## Computed ionisation energy and electron affinity of films with (11-20) faces

Calculations with PBE in CP2K supplied the ionisation energy and electron affinity shown here for 10 films with (11-20) faces. Geometries come from an earlier relaxation with PBEsol.

```
crystal              crystal structure                    film  ionisation energy (eV)  electron affinity (eV)
CdAs2O6(11-20)                   P-31m                   9.8 Å                   7.604                    6.14
NaNbO3(11-20)                      R3c                   5.5 Å                   5.794                    2.44
GaAlN2(11-20)                     P3m1                   7.9 Å                   5.667                    3.50
Zn4CdSe5(11-20)                    R3m                   8.1 Å                   5.610                    3.74
GaAlAs2(11-20)                    P3m1                   8.0 Å                   5.375                    3.79
In2AsP(11-20)                      R3m                   4.2 Å                   5.314                    3.63
ScAl2InN4(11-20)                  P3m1                   8.3 Å                   4.755                    3.28
MnCdTeSe(11-20)                    R3m                   4.4 Å                   4.663                    3.81
Sc5Al3In2N10(11-20)                  –  8 Å, In at the surface                   3.620                    3.32
BaTiNi2Sb2(11-20)                  R3m                   6.4 Å                   3.521                    3.50
```

Values of ionisation energy range from 3.521 eV for BaTiNi2Sb2(11-20) up to 7.604 eV for CdAs2O6(11-20). Comparing electron affinity with ionisation energy across the entries reveals no clear pattern. Mean ionisation energy: 6.098 eV for the 3 crystals that contain arsenic, 4.804 eV for the others.